### The formation energy and minimum direct gap of crystals that contain magnesium

We calculate the formation energy and minimum direct gap of 8 crystals that contain magnesium with optB88-vdW in VASP, and the following table reports the results.

```
crystal          structure  formation energy (eV/atom)  minimum direct gap (eV)
LiMgBi        half-Heusler                      −0.482                     0.51
MgBe2P2              P-3m1                      −0.576                     2.89
MgTiO3                 R3c                      −3.285                     3.49
MgP2O6                C2/m                      −2.369                     5.19
Mg4TeSe3             P-43m                      −1.242                     2.13
MgCu2SiSe2S2          Fmm2                      −0.702                     1.09
MgSb2O6               C2/m                      −1.812                     1.12
MgAs2O6               C2/m                      −1.633                     2.38
```

For the minimum direct gap, MgP2O6 marks the upper end of the table at 5.19 eV, and LiMgBi marks the lower end at 0.51 eV. A larger minimum direct gap tends to go with a lower formation energy in this table. One exception concerns MgBe2P2 and MgSb2O6: MgBe2P2 has the larger minimum direct gap, 2.89 eV compared with 1.12 eV, but its formation energy, −0.576 eV/atom, is higher than the −1.812 eV/atom of MgSb2O6. A mean minimum direct gap of 3.04 eV characterizes the 4 crystals that contain oxygen, compared with 1.66 eV for the others.